# Films that contain phosphorus: ionisation energy, electron affinity and minimum direct gap

This section reports calculated values of the ionisation energy, electron affinity and minimum direct gap for 6 films that contain phosphorus. All calculations were carried out in VASP 6.6.1 at the RPBE+D3 level. All calculations used structures that had previously been relaxed with PBE.

| crystal | crystal structure | film | ionisation energy (eV) | electron affinity (eV) | minimum direct gap (eV) |
|---|---|---|---|---|---|
| Al3AsP2(11-20) | P3m1 | 9.9 Å | 5.483 | 4.5 | 1.1 |
| AlIn2As2P(010) | Cm | 6.3 Å | 5.116 | 4.4 | 1.0 |
| Li3PSe4(100) | I-42m | 14.9 Å | 5.283 | 3.9 | 1.5 |
| Al3In3Sb2AsP3(10-10) | P31m | 12.6 Å | 4.568 | 3.9 | 1.0 |
| AlInAsP(11-20) | R3m | 4.1 Å | 5.494 | 3.5 | 2.0 |
| K4BeAsP(11-20) | R3m | 5.7 Å | 1.898 | 1.5 | 0.4 |

The ionisation energy and the minimum direct gap show a broad tendency to go together. Crystals with a higher ionisation energy mostly also have a larger minimum direct gap. The trend does not hold for all pairs. The ionisation energy of Al3AsP2(11-20) is higher than that of Li3PSe4(100) (5.483 eV against 5.283 eV), but its minimum direct gap is smaller (1.1 eV against 1.5 eV). A similar ionisation energy does not imply a similar minimum direct gap. For Al3AsP2(11-20) and AlInAsP(11-20), the ionisation energy is 5.483 eV and 5.494 eV, respectively, while the minimum direct gap is 1.1 eV and 2.0 eV.